Formation energies for a set of crystals that contain gold

The table below lists the formation energies of 8 crystals that contain gold, calculated with PBEsol in GPAW. Mean atomic masses were derived from the formulas, not obtained from the calculations.

```
crystal	mean atomic mass (u)	formation energy (eV/atom)
CaAu3 (I4/mmm)	157.75	-0.528
LuInCuAu (F-43m)	137.58	-0.512
AuPt (Fd-3m)	196.03	0.041
InAg2Au (P3m1)	131.88	-0.015
In3Ni6CuAu2 (Pmm2)	96.18	0.012
InAu2Sb (Pmmn)	157.63	-0.165
GaAu4Pb (R3)	177.47	-0.025
Au12Sn3Sb (Fmm2)	177.60	-0.065
```

Formation energy ranges from -0.528 eV/atom for CaAu3 up to 0.041 eV/atom for AuPt. Mean atomic mass and formation energy do not appear to be related in any clear way here. CaAu3 and InAu2Sb have nearly the same mean atomic mass (157.75 u and 157.63 u) but clearly different formation energies (-0.528 eV/atom and -0.165 eV/atom).